Here we collect the band gap and effective electron mass of 14 crystals of four elements. The values come from calculations with r2SCAN+D3(BJ)-ATM, run in the unnamed plane-wave code. All structures were first relaxed with PBE. The calculations here used those structures. The mean atomic mass comes from the chemical formula, not from the calculations.

| crystal | structure | band gap (eV) | mean atomic mass (u) | electron mass (mₑ) |
|---|---|---|---|---|
| Cs9K3In2As6 | Pm | 0.73 | 99.6 | 0.23 |
| Sr3BAsO3 | P6_3/mmc | 2.40 | 49.6 | 0.28 |
| AlGaIn3P5 | Pm | 1.13 | 59.6 | 0.12 |
| MgAlInO4 | R3m | 3.06 | 32.9 | 0.32 |
| MgZn3Cd2O6 | C2 | 0.95 | 45.1 | 0.18 |
| Cs3K9In2As6 | Pm | 0.54 | 71.5 | 0.19 |
| Cs7K5In2As6 | Pm | 0.76 | 90.3 | 0.24 |
| Mg2Zn3CdO6 | C2 | 1.58 | 37.8 | 0.25 |
| Al2GaIn2P5 | Pm | 1.60 | 50.8 | 0.17 |
| Al2Ga3AsP4 | R3m | 1.65 | 46.2 | 0.39 |
| TaSbP4O10 | Pc | 1.92 | 36.7 | 2.03 |
| In8TeSeS6 | Cm | 1.56 | 82.3 | 0.45 |
| Ba3BAsO3 | P6_3/mmc | 1.84 | 68.2 | 0.89 |
| Ca3BAsO3 | P6_3/mmc | 2.75 | 31.7 | 0.29 |

Of all crystals here, MgAlInO4 has the largest band gap, with 3.06 eV. At the other end is Cs3K9In2As6, with 0.54 eV. There is an inverse trend between the mean atomic mass and the band gap. Crystals with a higher mean atomic mass mostly show a smaller band gap. An exception is Ba3BAsO3. Its mean atomic mass of 68.2 u is higher than the 45.1 u of MgZn3Cd2O6. Its band gap of 1.84 eV is larger than the 0.95 eV of MgZn3Cd2O6. Sr3BAsO3 and Mg2Zn3CdO6 also break the trend. Sr3BAsO3 has the higher mean atomic mass, 49.6 u compared with 37.8 u. But its band gap, 2.40 eV, is larger than the 1.58 eV of Mg2Zn3CdO6. In the series Ca3BAsO3 2.75 eV, Sr3BAsO3 2.40 eV, Ba3BAsO3 1.84 eV, one element moves down its group. The band gap decreases with each step. The 3 crystals that contain potassium have a mean band gap of 0.68 eV. The others have a mean of 1.86 eV.